I calculated the formation energies of 10 crystals of space group P3m1 with RPA@r2SCAN, using VASP, and put the results in the table below. Before these calculations, the geometries had already been relaxed with r2SCAN. The mean atomic mass isn't a calculated result. It follows directly from the formula.

```
crystal	mean atomic mass (u)	formation energy (eV/atom)
MoSi3C4	29	-0.0009
ZnCuO2	40	-1.0519
Zr2NbSiC4	44	-0.0485
Ti2TaSiC4	44	-0.0959
AlGaIn2N4	48	-0.4857
InB2SbP2	53	0.1520
TiNbWC3	60	-0.5131
HfNbMo2N4	65	-0.7655
Hf2NbSiC4	66	-0.0902
GaAgTe2	108	-0.1262
```

The formation energy ranges from -1.0519 eV/atom for ZnCuO2 up to 0.1520 eV/atom for InB2SbP2. The formation energy tells you little about the mean atomic mass in this table. I don't see a consistent pattern. I get a mean formation energy of -0.0589 eV/atom for the 4 crystals that contain silicon and -0.4651 eV/atom for all others. I should add that a calculation like this does not show whether all of these crystals can be made, and some exist only on paper.